The 8 crystals that contain gold below are listed with their volume per atom and density, computed by LDA in VASP 6.6.1. The mean atomic mass is not a calculated result. It follows from the chemical formula.

| crystal | volume per atom (Å³) | mean atomic mass (u) | density (g/cm³) |
|---|---|---|---|
| AuSb3 (P4/mmm) | 25.50 | 140.56 | 9.15 |
| AuSb3 (Im-3m) | 24.86 | 140.56 | 9.39 |
| La2AgAuSb4 (Pccm) | 24.83 | 133.71 | 8.94 |
| AuSn (NiAs type) | 22.03 | 157.84 | 11.90 |
| Au2Bi (cubic Laves) | 20.44 | 200.97 | 16.33 |
| AgAu (Fd-3m) | 16.42 | 152.42 | 15.41 |
| MgAu3 (Cu3Au type) | 16.39 | 153.80 | 15.58 |
| AuPd (WC type) | 15.42 | 151.69 | 16.34 |

Of the crystals listed, AuSb3 (P4/mmm) has the largest volume per atom (25.50 Å³) and AuPd the smallest (15.42 Å³). A higher density mostly goes with a smaller volume per atom in these crystals. An exception is AuSb3 (P4/mmm): its density is higher than that of La2AgAuSb4 (9.15 g/cm³ against 8.94 g/cm³), yet its volume per atom is larger (25.50 Å³ against 24.83 Å³). The density follows from two quantities, the mean atomic mass and the volume per atom, as their quotient. If these are given in u and Å³, the quotient times 1.6605 is the density in g/cm³. The density of Au2Bi, 16.33 g/cm³, is close to that of AuPd, 16.34 g/cm³. Their volume per atom differs markedly, 20.44 Å³ against 15.42 Å³. Crystals that contain antimony (3 in the table) average 25.06 Å³ in volume per atom, against 18.14 Å³ for the others.